**Ionisation energy, electron affinity and band gap across films that contain magnesium**

Here you will find 17 films that contain magnesium, each with its ionisation energy, electron affinity and band gap as calculated in GPAW 26.7.0 at the HSE06@PBE level. All calculations start from structures that had already been relaxed with r2SCAN.

```
crystal           crystal structure    film  ionisation energy (eV)  electron affinity (eV)  band gap (eV)
MgAl2C2(10-11)                P-3m1  10.5 Å                    4.06                     1.7            2.4
BaMgC2O6(11-20)                R-3m   7.5 Å                    7.82                     2.1            5.7
MgF2(001)                      Pa-3   7.4 Å                    9.97                     2.1            7.8
MgCd2C3N6(010)                 C2/m   5.2 Å                    5.83                     2.4            3.4
MgSiO3(001)                    C2/c   9.8 Å                    7.51                     2.5            5.0
MgTe(10-10)                wurtzite   4.0 Å                    6.32                     2.6            3.7
KMgBi(100)                   P4/nmm   9.7 Å                    3.70                     2.7            1.0
MgSe(11-20)                wurtzite  10.6 Å                    6.82                     3.1            3.7
Mg2PCl(11-20)                 P-6m2  13.4 Å                    5.44                     3.1            2.3
Ba2MgSO6(110)                 Fm-3m  11.0 Å                    6.22                     3.2            3.0
Mg3ZnCd2Te6(010)                 Cm  13.6 Å                    5.93                     3.4            2.5
MgBe2As2(11-20)               P-3m1  11.3 Å                    4.87                     3.5            1.4
MgInBr3(001)                   Pnma  15.1 Å                    6.15                     3.5            2.6
MgCdSeS(11-20)                 P3m1   8.3 Å                    6.89                     3.7            3.2
MgPb2Te2Se(110)                I4mm   6.3 Å                    4.80                     3.7            1.1
NaMgSb(101)                  P4/nmm  11.8 Å                    5.00                     3.9            1.1
MgHg2S3(11-20)                 P3m1   6.2 Å                    6.39                     4.1            2.3
```

Crystals with a higher ionisation energy mostly have a larger band gap as well. MgHg2S3(11-20) does not fit this tendency. Its ionisation energy is higher than that of MgCd2C3N6(010) (6.39 eV against 5.83 eV), yet its band gap is smaller (2.3 eV against 3.4 eV).